The table lists the density of states near the Fermi level and Fermi velocity of 8 crystals of space group P4/mmm, which we calculate with LDA in FLEUR. We use crystal structures that were previously relaxed with PBEsol. Only the mean atomic mass derives from the formula itself, not from the calculations.

```
crystal	DOS within 0.2 eV of the Fermi level (states/eV per atom)	mean Fermi velocity (×10⁵ m/s)	mean atomic mass (u)
TaGa	0.43	6.22	125.3
TaAlRu2	0.23	4.84	102.5
LaNbC2	0.23	4.44	64.0
CuRu3	1.23	3.97	91.7
TaCo2Ru	1.04	3.25	100.0
Sc2ZnPb	0.66	3.09	90.6
MgTi	1.58	2.72	36.1
MnFe2Co	1.38	2.04	56.4
```

- The mean density of states near the Fermi level is 0.57 states/eV per atom among the 3 crystals that contain tantalum and 1.02 states/eV per atom among the others.
- A higher density of states near the Fermi level largely goes together with a lower Fermi velocity, though not for every pair of crystals.
- CuRu3 departs from this trend: its density of states near the Fermi level is higher than that of Sc2ZnPb (1.23 states/eV per atom against 0.66 states/eV per atom), yet its Fermi velocity is higher (3.97 ×10⁵ m/s against 3.09 ×10⁵ m/s).